Distance to the site's neighbours, change in volume per atom and density of states near the Fermi level for point defects in crystals that contain sulfur

The calculations covered 13 point defects in crystals that contain sulfur. They were done in CP2K 2026.2 with rev-vdW-DF2. The table records the distance to the site's neighbours, change in volume per atom and density of states near the Fermi level for each.

```
crystal      crystal structure                                            defect  mean distance to neighbours (Å)  change in volume (%)  DOS within 0.4 eV of the Fermi level (states/eV per atom)
TaMoS4                   P-6m2                         N-doped, cell of 24 atoms                            2.016                 -0.97                                                        0.3
CuAsS                     Pnma                                           12.5% P                            2.340                 -1.36                                                        0.1
NbS2                  P6_3/mmc                                             25% P                            2.375                  0.49                                                        0.5
TaWSe2S2                  P3m1                                           12.5% P                            2.430                  0.05                                                        0.5
TaMo3Se2S6                  Pm                                          8.33% As                            2.608                  0.50                                                        0.3
TaSnSe2S2                 P3m1                                            25% Cl                            2.627                 -0.69                                                        0.4
NbSnSeS3                  P3m1                                          16.7% Cl                            2.643                  1.39                                                        0.4
TaWS4                    P-3m1                                          4.17% As                            2.652                  0.59                                                        0.4
TaMoSe3S                  P3m1  16.7% As, +1% biaxial strain in the (0001) plane                            2.760                  0.84                                                        0.5
NbMoS4                   P-6m2                                          6.25% Bi                            2.965                  3.30                                                        0.5
HfSnTe2S2                 Imma                        Sb-doped, cell of 24 atoms                            3.023                 -0.55                                                        0.4
Nb2Mo2Se3S5               P3m1                                          16.7% Sb                            3.040                  0.76                                                        0.4
HfNbS4                   P-3m1                                            25% Bi                            3.069                 10.80                                                        0.4
```

The largest change in volume per atom belonged to HfNbS4 with 25% Bi. It came to 10.80 %. The smallest belonged to CuAsS with 12.5% P, at -1.36 %. A larger change in volume per atom generally went with a larger distance to the site's neighbours. This was a tendency, not a strict rule. The tendency failed for NbSnSeS3 with 16.7% Cl and Sb-doped HfSnTe2S2. NbSnSeS3 with 16.7% Cl had a larger change in volume per atom (1.39 % against -0.55 %). But its distance to the site's neighbours of 2.643 Å was smaller than the 3.023 Å of Sb-doped HfSnTe2S2.